The following table holds calculated maximum zone-centre phonon frequency without LO shift, minimum optical phonon frequency, formation energy and density for 11 crystals that contain potassium. The calculations used MACE-MPA-0 and were run in MACE.

| crystal | structure | max. phonon at Γ, no LO shift (cm⁻¹) | min. optical phonon at Γ (cm⁻¹) | formation energy (eV/atom) | density (g/cm³) |
|---|---|---|---|---|---|
| KInSeO | Pmm2 | 370.26 | 31.1 | -1.14 | 3.926 |
| KP2HO6 | R32 | 1088.23 | -1230.2 | -1.08 | 3.965 |
| K2HgSnI6 | P4/mmm | 94.50 | -39.5 | -0.91 | 4.185 |
| KTlPb2I6 | P4/mmm | 126.99 | -42.3 | -0.87 | 4.627 |
| KAgO | half-Heusler | 221.18 | 93.5 | -0.44 | 4.648 |
| KScRu2O6 | Amm2 | 682.10 | -45.9 | -1.65 | 5.042 |
| KLuTi2O6 | Amm2 | 772.74 | 30.9 | -3.12 | 5.547 |
| KYSn2O6 | I-42m | 703.02 | -171.9 | -2.19 | 5.783 |
| KZr2BiO6 | Pmm2 | 715.72 | -45.4 | -2.72 | 5.789 |
| KZr2BiO6 | P4/mmm | 769.65 | -174.3 | -2.62 | 5.982 |
| KYHf2O6 | P4/mmm | 812.88 | -154.2 | -3.33 | 7.039 |

Crystals with a higher formation energy tend to have a lower density, though not without exception. The tendency does not hold for KAgO and KInSeO. Although KAgO has a higher formation energy (-0.44 eV/atom, compared with -1.14 eV/atom), its density is higher: 4.648 g/cm³ against 3.926 g/cm³. With 7.039 g/cm³, KYHf2O6 has the highest density of all, while the density of KInSeO, 3.926 g/cm³, is the lowest in the table. Frequencies listed with a minus sign are imaginary. A structure with an imaginary mode is not stable in this form. These calculations leave open whether all the crystals can be made, and a number of them exist only on paper.